Calculated formation energy and volume per atom of crystals that contain oxygen

For each of 9 crystals that contain oxygen, the table gives formation energy and volume per atom. The values come from calculations with MACE-MPA-0, carried out in MACE.

```
crystal    structure  formation energy (eV/atom)  volume per atom (Å³)
Mg3SnO4         Cmmm                     −2.1704                 11.54
TiSnPb2O6      Fm-3m                     −1.9753                 13.27
Si3GeO8         P3m1                     −2.6394                 18.23
CuScO2         P-6m2                     −2.1688                 12.42
CuAgGeO3        Pmm2                     −0.9528                 13.41
Ca2GeO4       P2_1/c                     −2.7091                 14.92
La2HgSnO6        R-3                     −2.3813                 15.36
HfTi2NbO8       Pmmm                     −3.1416                 11.68
Sr2SnPbO6       C2/m                     −2.1228                 14.59
```

A relation between volume per atom and formation energy cannot be made out from these values.